The following table contains calculated values of outward shift of the neighbours and density of states near the Fermi level for 10 point defects in crystals that contain iridium. The calculations were carried out in VASP 6.6.1 with r2SCAN.

| crystal | crystal structure | defect | mean outward shift of neighbours (Å) | DOS within 0.4 eV of the Fermi level (states/eV per atom) |
|---|---|---|---|---|
| IrO2 | rutile | O vacancy, cell of 23 atoms | −0.131 | 0.48 |
| TiIr2WO8 | Cmm2 | O vacancy (site 4 of 4), cell of 23 atoms | −0.105 | 0.06 |
| Nb3Ir | Pm-3n | Nb vacancy, cell of 31 atoms | −0.029 | 0.71 |
| Cu7Ir | P4/mmm | Cu vacancy (site 2 of 4), cell of 31 atoms | −0.020 | 0.56 |
| IrRuO4 | P-42_1m | Ru-on-Ir antisite, cell of 24 atoms | −0.014 | 0.47 |
| VIr3 | I4/mmm | V-on-Ir antisite (site 1 of 2), cell of 32 atoms | −0.010 | 0.74 |
| Ti3Ir | Pm-3n | Ir vacancy, cell of 31 atoms | 0.069 | 1.24 |
| LiGa2Ir | Heusler | Ga-on-Li antisite, cell of 32 atoms | 0.070 | 0.38 |
| TiIrO4 | P-42_1m | Ti vacancy, cell of 23 atoms | 0.150 | 0.54 |
| Ba2IrO4 | I4/mmm | O vacancy (next to 1 Ir), cell of 34 atoms | 0.199 | 0.39 |

No clear relation between outward shift of the neighbours and density of states near the Fermi level can be seen in this table. The table can be split into the 5 crystals that contain oxygen and the rest. The mean density of states near the Fermi level is 0.39 states/eV per atom for the first group and 0.73 states/eV per atom for the second.